We calculated the minimum direct gap and energy above the bulk of 14 sheets that contain antimony with PBE+D3(BJ), using the unnamed code, and collected the results in this table.

| crystal | form | minimum direct gap (eV) | energy above the bulk (J/m²) |
|---|---|---|---|
| BiSbN2F2 | single layer | 2.0 | 0.48 |
| BiSbS2I2 | 2 layers | 1.5 | 0.46 |
| Bi3SbTe3Se3 | single layer | 1.2 | 0.42 |
| Bi3Sb3Te5Se4 | single layer | 1.0 | 0.41 |
| Bi2Sb4Te7Se2 | single layer | 0.9 | 0.43 |
| Sb2Se3 | 2 layers | 0.9 | 0.55 |
| GaSb3Te2Se4 | single layer | 0.8 | 0.46 |
| ScSbTe3 | 2 layers | 0.7 | 0.42 |
| ScSbTeSe2 | single layer | 0.6 | 0.49 |
| Bi2Sb4Te9 | 2 layers | 0.5 | 0.45 |
| BiSbSe3 | 2 layers | 0.4 | 0.42 |
| BiSb3Te3Se3 | 2 layers | 0.4 | 0.45 |
| BiSbTe3 | 3 layers | 0.4 | 0.47 |
| Bi2Sb2Te5S | 3 layers | 0.3 | 0.41 |

The mean energy above the bulk is 0.44 J/m² across the 10 crystals that contain bismuth, compared with 0.48 J/m² across the others. Sorting by energy above the bulk doesn't bring the minimum direct gap into any clear order here.